Crystals that contain aluminium: band gap and effective electron mass

For 9 crystals that contain aluminium, the band gap and effective electron mass were calculated with LDA, using SIESTA. The results are given in the following table. The calculations used structures that had previously been relaxed with PBE+D3(BJ). The mean atomic mass required no calculation of the crystal and was obtained from the formula alone.

```
crystal      structure  band gap (eV)  electron mass (mₑ)  mean atomic mass (u)
AlGa3Te2Se2         Cm            0.4                 0.1                 81.16
AlGaIn2Se3S       P3m1            0.5                 0.1                 74.41
Al7GaTe4Se4        R3m            0.5                 0.3                 67.81
ScAlTeSe2          R3m            0.5                 0.4                 71.50
ZnAl2SiO6        P-3m1            0.6                 0.5                 24.34
Al2BiPO8          P222            1.4                 0.9                 35.16
Al2SbPO8          P222            2.7                 0.7                 27.89
ScAlB10N12        Imm2            2.9                 0.7                 14.51
Al2GaB3N6         Amm2            3.2                 0.6                 20.01
```

On the whole, the band gap decreased as the mean atomic mass increased, so that crystals with a higher mean atomic mass mostly had a smaller band gap. A comparison of Al2BiPO8 and ZnAl2SiO6 gave a contrary result: Al2BiPO8 had a higher mean atomic mass (35.16 u, against 24.34 u for ZnAl2SiO6), but its band gap was larger (1.4 eV, against 0.6 eV).